Computed entropy at 298 K and minimum optical phonon frequency for crystals of space group P2_13

Computed with PBEsol (VASP): entropy at 298 K and minimum optical phonon frequency for 10 crystals of space group P2_13.

| crystal | entropy at 298 K (J/(K·mol of atoms)) | min. optical phonon at Γ (cm⁻¹) |
|---|---|---|
| NiBiSe | 38.45 | 64.68 |
| PdSbS | 33.76 | 75.05 |
| PdAsSe | 34.30 | 82.05 |
| NiSbS | 30.50 | 90.96 |
| IrSbSe | 31.81 | 99.18 |
| SnSO | 25.87 | 103.34 |
| GaRh | 32.13 | 111.01 |
| AlRu | 25.96 | 117.70 |
| AlPd | 28.52 | 131.08 |
| TcSi | 23.47 | 163.93 |

The highest entropy at 298 K belongs to NiBiSe (38.45 J/(K·mol of atoms)) and the lowest to TcSi (23.47 J/(K·mol of atoms)). The entropy at 298 K and the minimum optical phonon frequency tend to move in opposite directions: higher entropy at 298 K, lower minimum optical phonon frequency. GaRh breaks the pattern relative to NiSbS, with a higher entropy at 298 K (32.13 J/(K·mol of atoms) vs 30.50 J/(K·mol of atoms)) but a higher minimum optical phonon frequency (111.01 cm⁻¹ vs 90.96 cm⁻¹). For the 3 entries that contain selenium, the entropy at 298 K averages 34.85 J/(K·mol of atoms). The remaining ones average 28.60 J/(K·mol of atoms).